# Crystals with the Heusler structure: Poisson's ratio, lattice parameter a and density

The 9 crystals with the Heusler structure in the table below are compared by their Poisson's ratio, lattice parameter a and density. Every entry is a calculated value, obtained with PBEsol as implemented in VASP.

```
crystal  Poisson's ratio  a (Å)  density (g/cm³)
ZrInAu2             0.40  6.717            13.15
ZnPd2Bi             0.46  6.503            11.77
Mn2ReSi             0.33  5.704            11.60
LaAlHg2             0.45  7.226             9.98
Ba2AuP              0.26  7.733             7.22
Ca2HgSb             0.35  7.553             6.20
Cs2BrCl             0.27  8.332             4.38
Li2CdSi             0.32  6.257             4.19
KNa2P               0.25  7.163             2.10
```

There is a general tendency for the density to be higher where the Poisson's ratio is higher. The trend fails for Li2CdSi against Ba2AuP: Li2CdSi leads in Poisson's ratio (0.32 against 0.26), but its density is lower (4.19 g/cm³ against 7.22 g/cm³). The Poisson's ratio ranges from 0.25 for KNa2P to 0.46 for ZnPd2Bi.